## Computed maximum atomic spin moment and gap between filled and empty levels of point defects in crystals that contain gallium

This table holds maximum atomic spin moment and gap between filled and empty levels of 8 point defects in crystals that contain gallium. None of it is measured. I calculated everything with HSEsol in VASP. I relaxed all crystal structures with PBEsol before these calculations.

| crystal | crystal structure | defect | max. spin moment of an atom (μB) | gap between filled and empty levels (eV) |
|---|---|---|---|---|
| LiGaS2 | P3m1 | Ga vacancy, cell of 35 atoms | 0.83 | 0.57 |
| Sc2GaN3 | P3m1 | Sc vacancy (site 2 of 4), cell of 35 atoms | 0.50 | 0.03 |
| InGaZnO4 | R3m | In vacancy, cell of 27 atoms | 0.54 | 0.00 |
| GaAlSb2 | R3m | Sb vacancy (next to 3 Al and 1 Ga), cell of 27 atoms | 0.15 | 0.17 |
| Sc2AlGaN4 | P3m1 | N vacancy (next to 1 Al and 3 Sc), cell of 31 atoms | 0.12 | 0.64 |
| GaAlN2 | P3m1 | C-doped, cell of 48 atoms | 0.35 | 0.00 |
| AlGaTe2 | – | Zn-doped, sheet, cell of 36 atoms | 0.11 | 0.41 |
| GaAl3N4 | C222 | Ga vacancy, −2.4% biaxial strain in the (110) plane, cell of 31 atoms | 0.49 | 0.67 |

There is no obvious link between the gap between filled and empty levels and the maximum atomic spin moment in these data.